For 17 point defects in crystals that contain tellurium we calculated the defect formation energy and density of states near the Fermi level with rev-vdW-DF2 in Quantum ESPRESSO 7.5, and the table collects those values.

| crystal | crystal structure | defect | defect formation energy (eV) | DOS within 0.4 eV of the Fermi level (states/eV per atom) |
|---|---|---|---|---|
| NbWTeSe3 | P3m1 | Te-on-Nb antisite, cell of 24 atoms | 4.28 | 0.32 |
| Hf2TeSeS2 | Pm | S vacancy (site 1 of 2), cell of 23 atoms | 4.08 | 0.38 |
| NbWTe2Se2 | P3m1 | Te-on-Nb antisite, cell of 24 atoms | 3.47 | 0.31 |
| TiMo3Te6Se2 | P3m1 | Se vacancy (next to 3 Mo), cell of 35 atoms | 3.20 | 0.45 |
| ZrMoTe2Se2 | Pm | Se vacancy (site 2 of 2), cell of 23 atoms | 2.70 | 0.56 |
| TiWMo2Te8 | P3m1 | Te vacancy (site 8 of 8), cell of 35 atoms | 2.45 | 0.40 |
| PtWTeS3 | P3m1 | Pt-on-W antisite, cell of 24 atoms | 2.27 | 0.63 |
| PtTeSe | P3m1 | Te vacancy, cell of 26 atoms | 2.21 | 0.43 |
| NbWTe4 | P-6m2 | Te vacancy (next to 3 Nb), cell of 23 atoms | 2.05 | 0.28 |
| TaMoTe4 | P-6m2 | Ta vacancy, cell of 23 atoms | 1.91 | 0.31 |
| PdPtTe2 | R3m | Pt-on-Te antisite (next to 3 Pd), cell of 28 atoms | 1.85 | 0.52 |
| HfWTe2S2 | P-6m2 | Te-on-S antisite, cell of 24 atoms | 1.47 | 0.46 |
| ZrPbTe3 | R3m | Te vacancy (site 3 of 3), cell of 34 atoms | 0.87 | 0.33 |
| Pd2TeSe3 | Pc | Pd vacancy (next to 4 Se and 2 Te), cell of 23 atoms | 0.72 | 0.58 |
| Pt4TeSe3S4 | Cm | S-on-Se antisite (site 3 of 3), cell of 24 atoms | -0.10 | 0.21 |
| PtGeSb2Te5 | P3m1 | Ge vacancy, cell of 35 atoms | -0.35 | 0.50 |
| HfNbTe4 | P-6m2 | Hf-on-Nb antisite, cell of 24 atoms | -0.69 | 0.59 |

Density of states near the Fermi level and defect formation energy don't seem to be connected in any clear way for these crystals. For density of states near the Fermi level, the two ends are the Pt-on-W antisite in PtWTeS3 at 0.63 states/eV per atom and the S-on-Se antisite in Pt4TeSe3S4 at 0.21 states/eV per atom. So the defects are taken as neutral, and each energy refers to atoms being exchanged with the pure elements.